The band gaps in this table belong to 8 crystals of space group P3m1 and result from calculations with LDA in PySCF 2.15.1. Before these calculations, another method, r2SCAN+D3(BJ), relaxed the structures. The formula alone fixes the mean atomic mass, so this column does not come from the calculations.

| crystal | mean atomic mass (u) | band gap (eV) |
|---|---|---|
| TaPI | 113 | 0.0 |
| PtW3Se3S5 | 95 | 0.0 |
| NbWSe2S2 | 83 | 0.0 |
| Hf2TiTe2Se4 | 108 | 0.0 |
| HfPtSe2S2 | 99 | 0.5 |
| InH2N | 33 | 1.8 |
| GaH2N | 21 | 3.3 |
| AlH2N | 11 | 4.3 |

Go down the group in AlH2N 4.3 eV, GaH2N 3.3 eV, InH2N 1.8 eV, and the band gap decreases each time. As the band gap rises, the mean atomic mass tends to fall. Compare HfPtSe2S2 and NbWSe2S2: the band gap is 0.5 eV for HfPtSe2S2 and 0.0 eV for NbWSe2S2, while the mean atomic mass is 99 u and 83 u. So HfPtSe2S2 has the larger band gap but a higher mean atomic mass. Split the table into the 3 crystals that contain nitrogen and the rest. The mean band gap is 3.1 eV in the first group and 0.1 eV in the second.